# Crystals that contain oxygen: density of states near the Fermi level, net spin moment per atom and degree of spin polarisation near the Fermi level

The table holds the density of states near the Fermi level, net spin moment per atom and degree of spin polarisation near the Fermi level of 10 crystals that contain oxygen. All values are my own calculations with PBE, run in GPAW 26.7.0.

\begin{tabular}{lrrr}
\hline
crystal & DOS within 0.2 eV of the Fermi level (states/eV per atom) & net moment per atom (μB) & degree of spin polarisation (\%) \\
\hline
LaCrO3 (P6\_3/mmc) & 0.62 & 0.600 & 100.0 \\
Ba2TiCrO6 (P4/mmm) & 0.33 & 0.200 & 100.0 \\
Sr2MnCoO5 (P4/mmm) & 0.67 & 0.629 & 76.7 \\
Fe2TeO (P2\_1/m) & 0.69 & 0.214 & 72.7 \\
TlFeO3 (R-3c) & 0.48 & 0.622 & 48.6 \\
TiIn3O6 (R3) & 0.32 & 0.051 & 48.2 \\
MnFeO2 (I4\_1/amd) & 0.70 & 2.144 & 45.5 \\
In2CuSnO6 (P-6m2) & 0.18 & 0.110 & 44.8 \\
La2TiFeO6 (P4/mmm) & 0.33 & 0.290 & 38.2 \\
IrSnO4 (Cmmm) & 0.45 & 0.088 & 7.2 \\
\hline
\end{tabular}

The highest density of states near the Fermi level here belongs to MnFeO2, at 0.70 states/eV per atom. At the other end is In2CuSnO6, with 0.18 states/eV per atom. Where the net spin moment per atom is larger, the density of states near the Fermi level tends to be higher too, with some exceptions. An exception I find is TlFeO3, whose net spin moment per atom (0.622 μB) is larger than that of Fe2TeO (0.214 μB) while its density of states near the Fermi level (0.48 states/eV per atom) is lower than that of Fe2TeO (0.69 states/eV per atom). I get a mean density of states near the Fermi level of 0.33 states/eV per atom for the 3 crystals that contain titanium and 0.54 states/eV per atom for the remaining ones.